# Shear modulus, maximum zone-centre phonon frequency without LO shift, formation energy and bulk modulus of crystals of space group P-43m

The workflow computed shear modulus, maximum zone-centre phonon frequency without LO shift, formation energy and bulk modulus for 8 crystals of space group P-43m. It used PET-OMat-S as the method and UPET as the program. The results are collected in the following table.

```
crystal    shear modulus (GPa)  max. phonon at Γ, no LO shift (cm⁻¹)  formation energy (eV/atom)  bulk modulus (GPa)
Na2Cd3Te4                  6.1                                212.32                       −0.58                  26
In4Sb3P                   20.5                                258.28                       −0.11                  42
Mg4TeSe3                  14.3                                300.40                       −1.14                  42
Na3CaYS4                  14.2                                311.07                       −1.36                  38
Mg3Ag2S4                  14.7                                313.01                       −0.88                  50
Al4Sb3As                  30.1                                341.07                       −0.21                  52
Al4SbAs3                  35.8                                372.85                       −0.37                  62
Si3C5                    204.8                                877.20                        0.15                 228
```

Crystals with a higher bulk modulus mostly have a higher maximum zone-centre phonon frequency without LO shift as well. Compare In4Sb3P with Na3CaYS4. The bulk modulus is 42 GPa for In4Sb3P and 38 GPa for Na3CaYS4, so it is higher for In4Sb3P. The maximum zone-centre phonon frequency without LO shift is 258.28 cm⁻¹ for In4Sb3P and 311.07 cm⁻¹ for Na3CaYS4, which is lower for In4Sb3P. Of all crystals in the table, Si3C5 has the highest maximum zone-centre phonon frequency without LO shift, with 877.20 cm⁻¹. Na2Cd3Te4 has the lowest, with 212.32 cm⁻¹.